A table of mean nearest-neighbour distance, ionisation energy, surface energy and electron affinity for films with (010) faces

For 14 films with (010) faces we list here the mean nearest-neighbour distance, ionisation energy, surface energy and electron affinity, which were obtained from calculations with r2SCAN+D3(BJ), carried out in the unnamed plane-wave code.

| crystal | crystal structure | film | mean nearest-neighbour distance (Å) | ionisation energy (eV) | surface energy (J/m²) | electron affinity (eV) |
|---|---|---|---|---|---|---|
| Ga2SiGeO7(010) | Cm | 8.1 Å | 1.7269 | 7.75 | 1.7 | 4.829 |
| SiGeSnN4(010) | P2_1/m | 7.8 Å | 1.7695 | 5.87 | 2.2 | 5.385 |
| Nb2O5(010) | Pmmn | 12.9 Å | 1.8578 | 6.08 | 0.9 | 4.344 |
| YTaO4(010) | P2/c | 11.1 Å | 1.9530 | 7.89 | 1.0 | 3.177 |
| YGaIn2N4(010) | Cm | 3.6 Å | 1.9547 | 4.29 | 1.3 | 2.516 |
| MgZnO2(010) | C2/m | 4.5 Å | 2.0279 | 4.54 | 2.5 | 3.922 |
| Lu3InN4(010) | C2/m | 6.7 Å | 2.1686 | 3.78 | 2.6 | 2.862 |
| Ag2GeTeS2(010) | Imm2 | 5.9 Å | 2.3503 | 5.11 | 0.4 | 4.407 |
| Al2GaAsP2(010) | Imm2 | 5.9 Å | 2.3571 | 5.65 | 1.1 | 5.001 |
| In5AsP3N(010) | Imm2 | 4.1 Å | 2.3812 | 5.10 | 0.7 | 4.371 |
| AlGaInAs3(010) | Imm2 | 10.4 Å | 2.4716 | 5.19 | 0.8 | 4.157 |
| BaSe2(010) | C2/c | 9.6 Å | 2.6757 | 4.45 | 0.7 | 3.253 |
| SrAgBiSe3(010) | P2_1/m | 6.3 Å | 2.7222 | 4.88 | 0.8 | 3.810 |
| KNa2Cl3(010) | Immm | 11.8 Å | 2.8293 | 6.69 | 0.2 | 0.910 |

Among these crystals the mean nearest-neighbour distance is largest for KNa2Cl3(010), at 2.8293 Å, and smallest for Ga2SiGeO7(010), at 1.7269 Å. The mean nearest-neighbour distance broadly moves against the surface energy, so that crystals whose surface energy is higher tend to have a mean nearest-neighbour distance that is smaller. Compare Lu3InN4(010) and Nb2O5(010). Although the surface energy of Lu3InN4(010) is higher (2.6 J/m² against 0.9 J/m²), its mean nearest-neighbour distance (2.1686 Å) is larger than the 1.8578 Å of Nb2O5(010).